## Crystals that contain nickel, maximum atomic spin moment, density and volume per atom from calculation

We report calculated maximum atomic spin moment, density and volume per atom for 8 crystals that contain nickel. Calculations used SCAN in VASP. Unlike the other columns, the mean atomic mass follows from the chemical formula rather than from calculation.

<table>
<tr><th>crystal</th><th>structure</th><th>mean atomic mass (u)</th><th>max. spin moment of an atom (μB)</th><th>density (g/cm³)</th><th>volume per atom (Å³)</th></tr>
<tr><td>CoNiCu</td><td>I4mm</td><td>60.4</td><td>1.9</td><td>9.3</td><td>10.74</td></tr>
<tr><td>MnNi3</td><td>Cu3Au type</td><td>57.8</td><td>3.6</td><td>8.7</td><td>11.01</td></tr>
<tr><td>MnFeNi9Pd</td><td>P4mm</td><td>62.1</td><td>3.6</td><td>9.3</td><td>11.07</td></tr>
<tr><td>MnFeNi9Pt</td><td>P4mm</td><td>69.5</td><td>3.7</td><td>10.4</td><td>11.10</td></tr>
<tr><td>CoNi6Pt</td><td>R-3m</td><td>75.8</td><td>2.1</td><td>11.3</td><td>11.17</td></tr>
<tr><td>NiCuIr</td><td>P3m1</td><td>104.8</td><td>0.8</td><td>14.4</td><td>12.06</td></tr>
<tr><td>Ni2Cu3PtIr3</td><td>P31m</td><td>120.0</td><td>0.9</td><td>15.9</td><td>12.53</td></tr>
<tr><td>V2NiPtSi2</td><td>R3m</td><td>68.6</td><td>1.7</td><td>7.8</td><td>14.63</td></tr>
</table>

Crystals with a higher mean atomic mass tend to have a larger volume per atom. CoNi6Pt deviates from this trend: its mean atomic mass (75.8 u) exceeds that of V2NiPtSi2 (68.6 u), yet its volume per atom (11.17 Å³) is smaller than that of V2NiPtSi2 (14.63 Å³). The 3 crystals that contain manganese have a mean volume per atom of 11.06 Å³, against 12.23 Å³ for the remainder.